Table of minimum optical phonon frequency, maximum zone-centre phonon frequency without LO shift and lattice parameter a for crystals with the hcp structure

The table below gives the minimum optical phonon frequency, maximum zone-centre phonon frequency without LO shift and lattice parameter a of 8 crystals with the hcp structure, calculated with WC in SIESTA.

| crystal | min. optical phonon at Γ (cm⁻¹) | max. phonon at Γ, no LO shift (cm⁻¹) | a (Å) |
|---|---|---|---|
| Lu | 75 | 129.66 | 3.4394 |
| Zr | 65 | 162.16 | 3.1861 |
| Ti | 119 | 192.90 | 2.9074 |
| Sc | 134 | 231.76 | 3.2731 |
| Co | 163 | 243.14 | 2.4604 |
| Rh | 145 | 245.31 | 2.6992 |
| Ni | 165 | 310.28 | 2.4517 |
| Li | 138 | 331.49 | 3.0576 |

On the whole, a higher minimum optical phonon frequency goes with a smaller lattice parameter a. Compare Lu with Zr: the minimum optical phonon frequency is 75 cm⁻¹ for Lu and 65 cm⁻¹ for Zr, so higher for Lu, whereas the lattice parameter a of Lu, 3.4394 Å, is larger than that of Zr, 3.1861 Å. The values of lattice parameter a span the interval between Ni, with 2.4517 Å, and Lu, with 3.4394 Å.